**Calculated change in volume per atom and distance to the site's neighbours of germanium-doped crystals that contain nitrogen**

The change in volume per atom and distance to the site's neighbours listed here for 6 germanium-doped crystals that contain nitrogen are calculated values. We obtained them with PBE in the unnamed code.

```
crystal  crystal structure                      defect  change in volume (%)  mean distance to neighbours (Å)
GaAlN2                P3m1  Ge-doped, cell of 32 atoms                 1.754                           1.9856
ScAlN2                P3m1  Ge-doped, cell of 36 atoms                 4.410                           2.4552
YSc2N3                Cmcm  Ge-doped, cell of 24 atoms                 5.732                           2.5508
Sc2InN3               Immm  Ge-doped, cell of 30 atoms                 5.953                           2.5517
Sn3N4               P6_3/m  Ge-doped, cell of 28 atoms                 5.482                           2.4174
AlGaPN                 R3m  Ge-doped, cell of 28 atoms                 2.147                           2.4943
```

As a rule, the distance to the site's neighbours is larger where the change in volume per atom is larger. This is a tendency, not a strict law. Compare Ge-doped Sn3N4 with Ge-doped AlGaPN. Although Ge-doped Sn3N4 has the larger change in volume per atom (5.482 %, against 2.147 %), its distance to the site's neighbours of 2.4174 Å is smaller than the 2.4943 Å of Ge-doped AlGaPN. On average, the distance to the site's neighbours is 2.5192 Å for the 3 crystals that contain scandium, and 2.2991 Å for the rest.